**Volume per atom, elastic constant C33, formation energy and elastic constant C12, crystals of space group P-4m2 that contain germanium**

The table below holds volume per atom, elastic constant C33, formation energy and elastic constant C12 for 8 crystals of space group P-4m2 that contain germanium. All values were calculated with PET-OMat-S using UPET.

| crystal | volume per atom (Å³) | C33 (GPa) | formation energy (eV/atom) | C12 (GPa) |
|---|---|---|---|---|
| GePb4C3 | 22.424 | 86.36 | 1.20 | 33.41 |
| GePb2C | 26.049 | 65.37 | 0.96 | 46.69 |
| TaSiGe2 | 23.350 | 140.37 | 0.64 | 41.81 |
| Ge3Pb | 28.549 | 67.77 | 0.18 | 25.27 |
| Si14GePb | 21.589 | 129.14 | 0.09 | 27.09 |
| Si4GeC3 | 12.571 | 258.38 | 0.06 | 61.14 |
| NiPd2RuGe2 | 14.720 | 269.51 | -0.32 | 126.89 |
| NiPd2IrGe2 | 14.920 | 295.74 | -0.39 | 132.31 |

Where the elastic constant C33 is higher, the formation energy is mostly lower. GePb4C3 and GePb2C go against the trend. Elastic constant C33: 86.36 GPa and 65.37 GPa. Formation energy: 1.20 eV/atom and 0.96 eV/atom, so the formation energy of GePb4C3 is higher. Of all entries, NiPd2IrGe2 has the highest elastic constant C33 and GePb2C the lowest (295.74 GPa and 65.37 GPa). Averaged over the 4 crystals that contain lead, the elastic constant C33 is 87.16 GPa. Over the rest it is 241.00 GPa.